## Calculated c-axis thermal expansion coefficient at 300 K and heat capacity at 300 K for crystals of space group P-3m1

This table gives calculated c-axis thermal expansion coefficient at 300 K and heat capacity at 300 K for 12 crystals of space group P-3m1. All values come from PET-OMAD-S calculations that we run in UPET 0.3.1.

```
crystal    c-axis thermal expansion coefficient at 300 K (×10⁻⁶/K)  isobaric heat capacity at 300 K (J/(K·mol of atoms))
Pb3Te2S                                                        127                                                 26.16
Cs2PtC2                                                         -8                                                 21.84
La2SO2                                                          11                                                 22.83
CdPb2Se3                                                        54                                                 25.51
Cs2PdC2                                                         -8                                                 21.79
K2PtC2                                                          -4                                                 21.38
SrZn2P2                                                          2                                                 23.41
CaMg2Bi2                                                        27                                                 24.49
Zr2TaC2N                                                         4                                                 18.88
Mg3As2                                                          19                                                 23.77
CaBe2As2                                                        11                                                 21.68
CdPb2SeS2                                                       76                                                 25.52
```

The heat capacity at 300 K ranges from 18.88 J/(K·mol of atoms) for Zr2TaC2N up to 26.16 J/(K·mol of atoms) for Pb3Te2S. As a rule, the table shows a larger c-axis thermal expansion coefficient at 300 K for crystals whose heat capacity at 300 K is higher. Compared with Zr2TaC2N, Cs2PtC2 goes against the trend. It has a higher heat capacity at 300 K, 21.84 J/(K·mol of atoms) instead of 18.88 J/(K·mol of atoms), and still its c-axis thermal expansion coefficient at 300 K of -8 ×10⁻⁶/K is smaller than the 4 ×10⁻⁶/K of Zr2TaC2N. Averaged over the 3 crystals that contain lead, the heat capacity at 300 K is 25.73 J/(K·mol of atoms). For the remaining crystals, the mean is 22.23 J/(K·mol of atoms).